Calculated with r2SCAN in VASP, the distance to the site's neighbours and density of states near the Fermi level of 8 point defects in crystals that contain titanium are collected in the table below.

```
crystal,crystal structure,defect,mean distance to neighbours (Å),DOS within 0.4 eV of the Fermi level (states/eV per atom)
Ti,hcp,2.78% Mg,2.927,1.1
Ti5Al2C3,R-3m,25% Pb,3.062,0.3
TiNbAlC,P-3m1,"Sc-doped, cell of 32 atoms",2.245,0.3
TiSi2,Fddd,25% Nb,2.696,0.3
Ti7C3N4,R3m,25% S,2.516,0.4
HfTi3N2,Amm2,16.7% Sn,2.438,0.5
Ti2CS,P6_3/mmc,"Co-doped, cell of 32 atoms",2.062,0.3
TiSe2,–,"8.33% Sc, sheet",2.668,0.1
```

The highest density of states near the Fermi level in the table belongs to Ti with 2.78% Mg, at 1.1 states/eV per atom, and the lowest to TiSe2 with 8.33% Sc, at 0.1 states/eV per atom. The density of states near the Fermi level does not follow the distance to the site's neighbours in any clear way here.